## Calculated refractive index and minimum direct gap of crystals that contain tin

The table below lists the refractive index and minimum direct gap of 8 crystals that contain tin, calculated with LDA in VASP. All calculations were performed on structures that had been relaxed beforehand with r2SCAN. Unlike the other columns, the mean atomic mass is derived from the formula alone and was not calculated. It should be borne in mind that these calculations do not show whether every crystal listed can be made. Some are known only as hypothetical structures.

| crystal | mean atomic mass (u) | long-wavelength refractive index | minimum direct gap (eV) |
|---|---|---|---|
| SnO2 (Pbcn) | 50.2 | 2.13 | 1.4 |
| ZnSnO3 (R-3) | 46.4 | 2.17 | 1.6 |
| Zn2SiSnO6 (R3) | 37.4 | 2.08 | 2.2 |
| Hf3SnO8 (Immm) | 65.2 | 2.15 | 2.6 |
| HfSnO4 (Pnc2) | 60.2 | 2.13 | 3.0 |
| CaSnO3 (R-3) | 41.4 | 1.95 | 3.4 |
| Sc2GeSnO7 (Cm) | 35.7 | 1.97 | 3.6 |
| Sc2TiSnO7 (Cm) | 33.5 | 2.05 | 4.2 |

Crystals with a higher refractive index tend to have a smaller minimum direct gap, although the relation is not strict. One departure from the trend concerns Sc2TiSnO7 and CaSnO3. With a refractive index of 2.05, Sc2TiSnO7 lies above CaSnO3 at 1.95, but its minimum direct gap, 4.2 eV, is larger than that of CaSnO3, 3.4 eV. Of the crystals in the table, ZnSnO3 has the highest refractive index at 2.17, and CaSnO3 the lowest at 1.95.